Calculated effective electron mass and band gap of crystals of four elements

For 11 crystals of four elements, the effective electron mass and band gap are given in the following table. The values were obtained from calculations with PBEsol in FLEUR. For the relaxation of the crystal structures, which was done before these calculations, LDA had been used.

| crystal | structure | electron mass (mₑ) | band gap (eV) |
|---|---|---|---|
| Cs2YAgF6 | Fm-3m | 0.48 | 3.14 |
| ScAlCu2O4 | P-3m1 | 0.62 | 2.01 |
| ZrGe2SnO6 | P4/mmm | 0.29 | 1.60 |
| Sc2GaIn2N5 | R3m | 0.47 | 1.73 |
| Cs2RbYF6 | Fm-3m | 0.46 | 6.53 |
| Mg2TiGeO6 | R3 | 1.41 | 3.37 |
| Cs2LiYF6 | Fm-3m | 0.44 | 7.88 |
| LaYAl2O6 | R32 | 1.22 | 4.51 |
| Cs2KYF6 | Fm-3m | 0.46 | 7.00 |
| Ca2ZrSnO6 | P4/mmm | 0.36 | 3.68 |
| Mg4CdHgO6 | P2/m | 0.26 | 1.24 |

The band gap does not follow the effective electron mass in any clear way for the crystals listed here. The smallest effective electron mass in this set, 0.26 mₑ, belongs to Mg4CdHgO6, and the largest effective electron mass, 1.41 mₑ, belongs to Mg2TiGeO6.